Table below has 7 crystals with the cubic perovskite structure. Columns: maximum zone-centre phonon frequency without LO shift, minimum optical phonon frequency and volume per atom. All values calculated with r2SCAN in VASP.

| crystal | max. phonon at Γ, no LO shift (cm⁻¹) | min. optical phonon at Γ (cm⁻¹) | volume per atom (Å³) |
|---|---|---|---|
| TiBiO3 | 534.04 | -93 | 12.26 |
| CaWO3 | 710.51 | -55 | 12.32 |
| BaSnN3 | 644.88 | 127 | 15.46 |
| KCaF3 | 455.23 | -39 | 17.28 |
| CaTlF3 | 439.55 | -52 | 17.64 |
| CsCdCl3 | 234.98 | 53 | 29.10 |
| RbCaBr3 | 216.30 | 11 | 36.69 |

For volume per atom, RbCaBr3 is at the top with 36.69 Å³ and TiBiO3 at the bottom with 12.26 Å³. Volume per atom and maximum zone-centre phonon frequency without LO shift tend to move in opposite directions here. There are exceptions. Not all pairs follow. For CaWO3, volume per atom is 12.32 Å³ and maximum zone-centre phonon frequency without LO shift is 710.51 cm⁻¹. For TiBiO3, volume per atom is 12.26 Å³ and maximum zone-centre phonon frequency without LO shift is 534.04 cm⁻¹. So the larger volume per atom comes with the higher maximum zone-centre phonon frequency without LO shift here. Negative values in the phonon table are imaginary frequencies. The structure is not stable in this form.